Computed volume per atom and minimum optical phonon frequency of selected crystals of space group P3m1

This table contains 14 crystals of space group P3m1 together with their volume per atom and minimum optical phonon frequency, each calculated with r2SCAN as implemented in the unnamed code.

```
crystal	volume per atom (Å³)	min. optical phonon at Γ (cm⁻¹)
AlIn3As4	27.02	38
AlGa5N6	11.21	81
Al5InSb6	30.36	29
Si11Ge	20.35	64
MgZnTe2	31.17	41
Zn2Cd2TeSe2S	26.29	28
AlIn2Sb2P	29.94	35
ZrTaCN	11.59	164
AlIn3Sb4	33.70	30
HfCdN2	13.64	64
CdS	25.39	20
Zn3CdS4	20.93	41
AlIn3P4	24.39	48
In2PN	20.37	62
```

With some exceptions, the crystals with a higher minimum optical phonon frequency are those with a smaller volume per atom. An exception is MgZnTe2: its minimum optical phonon frequency is higher than that of CdS (41 cm⁻¹ against 20 cm⁻¹), yet its volume per atom is larger (31.17 Å³ against 25.39 Å³). The mean minimum optical phonon frequency is 93 cm⁻¹ over the 4 entries that contain nitrogen and 37 cm⁻¹ over all other entries. The minimum optical phonon frequency ranges from 20 cm⁻¹ for CdS to 164 cm⁻¹ for ZrTaCN. The series AlIn3P4 48 cm⁻¹, AlIn3As4 38 cm⁻¹, AlIn3Sb4 30 cm⁻¹ differs only in one element, taken from successive periods of the same group. The minimum optical phonon frequency decreases throughout.